Computed band gap and bulk modulus across crystals of two elements

Below are 11 crystals of two elements with their band gap and bulk modulus, as calculated in the unnamed code with r2SCAN+SOC. Keep in mind that the mean atomic mass is worked out from the formula alone.

| crystal | structure | mean atomic mass (u) | band gap (eV) | bulk modulus (GPa) |
|---|---|---|---|---|
| AuZn | CsCl type | 131.2 | 0.0 | 139 |
| TlI | CsCl type | 165.6 | 1.1 | 20 |
| InN | wurtzite | 64.4 | 0.1 | 140 |
| Na2Te | antifluorite | 57.9 | 2.4 | 21 |
| LiI | rock salt | 66.9 | 4.7 | 21 |
| LuN | rock salt | 94.5 | 0.1 | 186 |
| InN | zinc blende | 64.4 | 0.0 | 140 |
| HgF2 | fluorite | 79.5 | 1.1 | 106 |
| K2Te | antifluorite | 68.6 | 2.4 | 14 |
| Li2Te | antifluorite | 47.2 | 2.7 | 27 |
| AlSb | zinc blende | 74.4 | 1.3 | 56 |

- Looking at the 3 crystals that contain nitrogen, their band gap averages 0.1 eV. The other crystals average 2.0 eV.
- There is a rough trend that the bulk modulus is lower where the band gap is larger.
- Li2Te and TlI do not follow this. The band gap of Li2Te is larger (2.7 eV versus 1.1 eV), but its bulk modulus of 27 GPa is higher than the 20 GPa of TlI.